**Crystals of space group Amm2 that contain oxygen, computed volume per atom and formation energy**

This table holds calculated volume per atom and formation energy for 14 crystals of space group Amm2 that contain oxygen. The calculations used SevenNet-0 as implemented in SevenNet 0.13.0.

```
crystal     volume per atom (Å³)  formation energy (eV/atom)
BaZr2PbO6                 15.342                       −2.86
ZrHfSO3                   15.072                       −2.86
Ba2HfTiO6                 14.296                       −3.28
KScZr2O6                  14.620                       −3.02
ScCuSn2O6                 13.492                       −1.58
CaHf2PbO6                 13.915                       −2.99
Hf2SnPbO6                 14.525                       −2.60
BaTiO3                    13.605                       −3.14
Sr2NbBiO6                 24.344                       −2.41
Ba3SrZr2O8                17.146                       −3.08
SrHf2PbO6                 14.184                       −3.02
ScPb2BiO6                 15.356                       −1.61
BaCaNb2O6                 13.878                       −2.75
BaHf2PbO6                 14.710                       −3.01
```

No clear relation between the volume per atom and the formation energy is seen in this table. CaHf2PbO6 −2.99 eV/atom, SrHf2PbO6 −3.02 eV/atom, BaHf2PbO6 −3.01 eV/atom: one element replaced down the group, the formation energy not monotonic. Of all entries, ScCuSn2O6 shows the highest formation energy (−1.58 eV/atom) and Ba2HfTiO6 the lowest formation energy (−3.28 eV/atom). Similar volume per atom, different formation energy: ZrHfSO3 with 15.072 Å³ and −2.86 eV/atom, ScPb2BiO6 with 15.356 Å³ and −1.61 eV/atom.